## Band gap, electron affinity and ionisation energy in a set of films with (10-10) faces

This table collects calculated band gap, electron affinity and ionisation energy for 7 films with (10-10) faces, obtained with WC in GPAW. The crystal structures had been relaxed with r2SCAN before these calculations.

\begin{tabular}{lrrrrr}
\hline
crystal & crystal structure & film & band gap (eV) & electron affinity (eV) & ionisation energy (eV) \\
\hline
SiC(10-10) & wurtzite & 13.3 Å, H-capped & 2.481 & 2.411 & 4.89 \\
CdSe(10-10) & wurtzite & 15.2 Å & 0.967 & 4.724 & 5.69 \\
ZnO(10-10) & wurtzite & 11.4 Å & 0.861 & 4.900 & 5.76 \\
MgS(10-10) & wurtzite & 10.5 Å & 3.102 & 3.329 & 6.43 \\
Mg3Zn2CdTe6(10-10) & P31m & 20.1 Å & 1.654 & 3.857 & 5.51 \\
GaSb(10-10) & wurtzite & 11.2 Å & 0.411 & 4.103 & 4.51 \\
MoBiF6(10-10) & R-3 & 4.9 Å & 1.042 & 3.844 & 4.89 \\
\hline
\end{tabular}

As a tendency, the band gap decreases as the electron affinity increases, so crystals with a larger electron affinity mostly show a smaller band gap. An exception is CdSe(10-10), whose electron affinity of 4.724 eV is larger than that of GaSb(10-10) (4.103 eV), while its band gap, 0.967 eV, is larger than that of GaSb(10-10), 0.411 eV. The band gap ranges from 0.411 eV for GaSb(10-10) to 3.102 eV for MgS(10-10).